Calculated density and elastic constant C12 are given for 10 elemental crystals. The calculations used PBEsol and were run in ABINIT.

```
crystal	structure	density (g/cm³)	C12 (GPa)
Pt	fcc	21.564	254.49
W	bcc	19.412	212.51
Au	fcc	19.278	167.64
Ta	bcc	16.977	165.94
Cu	fcc	9.351	148.60
Se	P3_121	5.470	10.18
Al	hcp	2.753	61.47
Si	P6_3/mmc	2.331	53.58
Si	diamond	2.329	62.36
Li	bcc	0.567	13.17
```

A higher elastic constant C12 mostly goes with a higher density in this set. Si (diamond) and Se do not follow this tendency. Si (diamond) has the higher elastic constant C12 (62.36 GPa against 10.18 GPa), but its density (2.329 g/cm³) is lower than that of Se (5.470 g/cm³). The elastic constant C12 ranges from 10.18 GPa for Se to 254.49 GPa for Pt.